For 13 crystals that contain oxygen, the elastic constant C13 and mean nearest-neighbour distance listed here come from calculations with PW91, carried out in SIESTA 5.4.2.

```
crystal	C13 (GPa)	mean nearest-neighbour distance (Å)
TaInO2 (P-6m2)	-4	2.21
LiNbO3 (R-3)	18	1.95
Li2TiWO6 (R3)	22	1.91
NaTiO3 (P4mm)	39	1.98
Ba2SnPbO6 (P4/mmm)	52	2.30
LiNbO3 (R3c)	58	1.94
BaCaTi2O6 (P4mm)	69	2.04
Ba2ZrHfO6 (P4/mmm)	80	2.28
ScAlO3 (R3c)	91	1.93
Mg2ZnCdO4 (P4mm)	99	2.12
ScInO3 (R3c)	104	2.09
ZnO (wurtzite)	118	1.99
HfO2 (I4_1/amd)	137	2.07
```

The elastic constant C13 spans a range from −4 GPa for TaInO2 up to 137 GPa for HfO2. No consistent relation between the mean nearest-neighbour distance and the elastic constant C13 emerges from these values.